# Band gap and volume per atom in crystals with the zinc-blende structure

For 7 crystals with the zinc-blende structure, band gap and volume per atom were calculated with PBE0, using VASP. The table gives the results. The mean atomic mass is not a calculated result. It follows from the formula.

```
crystal  band gap (eV)  mean atomic mass (u)  volume per atom (Å³)
GaAs              1.98                  72.3                 22.88
MgSe              4.27                  51.6                 26.29
NaH               5.35                  12.0                 17.51
KI                5.60                  83.0                 62.38
MgO               5.97                  20.2                 11.84
KBr               6.13                  59.5                 50.17
KCl               6.78                  37.3                 43.14
```

62.38 Å³ for KI is the largest volume per atom listed. The smallest is 11.84 Å³, for MgO. The table shows a tendency: a larger volume per atom goes mostly with a higher mean atomic mass. KCl and GaAs go against this. KCl has the larger volume per atom (43.14 Å³ against 22.88 Å³), yet its mean atomic mass is lower: 37.3 u against 72.3 u. Only one element changes in the series KCl 43.14 Å³, KBr 50.17 Å³, KI 62.38 Å³. The volume per atom rises at every step down the group.